The table below lists the distance to the site's neighbours and change in volume per atom of 19 aluminium-doped crystals. All values were calculated with PBE in the unnamed code.

| crystal | crystal structure | defect | mean distance to neighbours (Å) | change in volume (%) |
|---|---|---|---|---|
| VFeB2 | Amm2 | Al-doped, cell of 28 atoms | 2.273 | 1.128 |
| Mg3ZnO4 | P2/m | Al-doped, cell of 32 atoms | 1.984 | 0.900 |
| TiMoSi | Ima2 | Al-doped, cell of 24 atoms | 2.595 | 0.873 |
| Mg4ZnO5 | I4/m | Al-doped, cell of 40 atoms | 1.994 | 0.848 |
| SiGe4Sn | P3m1 | Al-doped, cell of 24 atoms | 2.505 | 0.389 |
| Ti3WSi8 | Amm2 | Al-doped, cell of 48 atoms | 2.627 | 0.219 |
| Si3Ge3N8 | Pm | Al-doped, cell of 28 atoms | 1.846 | 0.216 |
| TiSiO4 | P2 | Al-doped, cell of 36 atoms | 1.756 | 0.203 |
| Ge3SnC4 | Pm | Al-doped, cell of 32 atoms | 2.025 | 0.124 |
| Ga5In3Sb8 | Pm | Al-doped, cell of 32 atoms | 2.745 | -0.002 |
| Ga2SbAs | P-4m2 | Al-doped, cell of 32 atoms | 2.591 | -0.015 |
| Ga3InSb2As2 | P3m1 | Al-doped, +1.6% biaxial strain in the (0001) plane, cell of 32 atoms | 2.627 | -0.049 |
| CdGeAs2 | Amm2 | Al-doped, cell of 32 atoms | 2.512 | -0.602 |
| In | hcp | Al-doped, cell of 36 atoms | 3.312 | -1.015 |
| GaSn | I-4m2 | Al-doped, cell of 32 atoms | 2.805 | -1.046 |
| Si4SnC5 | P3m1 | Al-doped, cell of 70 atoms | 1.978 | -1.162 |
| GeC | Imm2 | Al-doped, cell of 30 atoms | 1.978 | -1.510 |
| SiGeSnN4 | Pm | Al-doped, cell of 28 atoms | 1.869 | -1.732 |
| NbVZnCdO7 | P1 | Al-doped, cell of 44 atoms | 2.072 | -3.288 |

The change in volume per atom does not appear to depend in any clear way on the distance to the site's neighbours for these crystals. The distance to the site's neighbours barely separates Al-doped Si3Ge3N8 from Al-doped SiGeSnN4, 1.846 Å against 1.869 Å, while the change in volume per atom does: 0.216 % for Al-doped Si3Ge3N8 and -1.732 % for Al-doped SiGeSnN4.